### Maximum gap near the Fermi level and substitution energy in a set of lithium-doped crystals

The maximum gap near the Fermi level and substitution energy tabulated here were calculated for 12 lithium-doped crystals. The calculations used PBEsol and were run in GPAW.

```
crystal	crystal structure	defect	max. gap near the Fermi level (eV)	substitution energy (eV)
Cu2ZnSnS4	I-4	Li-doped, cell of 32 atoms	0.280	-0.49
K4ZnAsP	R3m	Li-doped, cell of 28 atoms	0.776	1.02
ZnCd3Se4	P-43m	Li-doped, cell of 32 atoms	0.815	0.12
MgCd4Te2Se3	Cm	Li-doped, cell of 30 atoms	0.858	-0.19
Zn3Cd3SeS5	Cm	Li-doped, cell of 24 atoms	1.311	0.04
MgCdTe2	P-4m2	Li-doped, cell of 32 atoms	1.465	0.98
MgZnTe2	R3m	Li-doped, cell of 28 atoms	1.576	0.06
Mg3Zn3SeS5	P3m1	Li-doped, cell of 36 atoms	1.990	0.44
ZnS	R3m	Li-doped, cell of 30 atoms	2.147	0.55
Mg2GaAgS4	Pmn2_1	Li-doped, cell of 32 atoms	2.311	-2.03
NaI	rock salt	Li-doped, cell of 32 atoms	3.623	0.18
NaBr	rock salt	Li-doped, cell of 32 atoms	4.093	0.13
```

Within this set, knowing the maximum gap near the Fermi level of a crystal says little about its substitution energy.

Each defect is neutral, and the energies given correspond to exchange of atoms with the pure elements.